This table contains Debye temperature, elastic constant C11 and mean nearest-neighbour distance of 10 crystals of space group P-43m. The values come from PBEsol calculations run in the unnamed plane-wave code.

\begin{tabular}{lrrr}
\hline
crystal & elastic Debye temperature (K) & C11 (GPa) & mean nearest-neighbour distance (Å) \\
\hline
Ge3C5 & 857.34 & 405.44 & 1.766 \\
Ga4PN3 & 534.30 & 215.92 & 2.032 \\
ZnBe3Se4 & 389.92 & 117.78 & 2.261 \\
CrReO4 & 215.80 & 95.78 & 1.805 \\
Cu3AsSe4 & 231.46 & 92.04 & 2.374 \\
Ga4Sb3As & 267.76 & 85.83 & 2.553 \\
TaCu3Se4 & 231.04 & 85.35 & 2.431 \\
Ge3Sn5 & 235.24 & 75.12 & 2.683 \\
Mg3ZnSe4 & 244.94 & 64.74 & 2.501 \\
FeCu3Se4 & 213.04 & 63.24 & 2.359 \\
\hline
\end{tabular}

Debye temperature and elastic constant C11 tend to move together here. Crystals with a higher Debye temperature mostly show a higher elastic constant C11. The tendency does not hold for Mg3ZnSe4 compared with CrReO4. With Debye temperature values of 244.94 K and 215.80 K, their elastic constants C11 are 64.74 GPa and 95.78 GPa, so the elastic constant C11 of Mg3ZnSe4 is lower. The highest Debye temperature in the table belongs to Ge3C5 (857.34 K), the lowest to FeCu3Se4 (213.04 K).